Computed volume per atom, density and formation energy across crystals that contain silicon

Listed are 6 crystals that contain silicon together with their volume per atom, density and formation energy. The numbers come from calculations with PBEsol, run in VASP. Keep in mind that the mean atomic mass is simply worked out from the formula and is not an output of the calculations.

| crystal | structure | volume per atom (Å³) | density (g/cm³) | formation energy (eV/atom) | mean atomic mass (u) |
|---|---|---|---|---|---|
| La2Si2O7 | Fd-3m | 11.26 | 6.0 | -3.017 | 40.54 |
| YFeSi | P4/nmm | 17.14 | 5.6 | -0.719 | 57.61 |
| TiSiGe | Fdd2 | 14.63 | 5.6 | -0.571 | 49.53 |
| GaCu6Si | Pmm2 | 11.79 | 8.4 | -0.124 | 59.89 |
| Ta3Si3C5 | Cm | 10.49 | 9.9 | 0.047 | 62.47 |
| SiGe8Sn3 | P31m | 25.33 | 5.3 | 0.077 | 80.44 |

By and large, the density and the volume per atom move in opposite directions here: where the density is higher, the volume per atom is usually smaller. The trend does not hold for GaCu6Si compared with La2Si2O7. Although GaCu6Si has the higher density, 8.4 g/cm³ against 6.0 g/cm³, its volume per atom of 11.79 Å³ is larger than the 11.26 Å³ of La2Si2O7. The mean atomic mass of GaCu6Si is 59.89 u, that of La2Si2O7 only 40.54 u. This is why GaCu6Si ends up denser although it has the larger volume per atom, since density is mass per atom over volume per atom.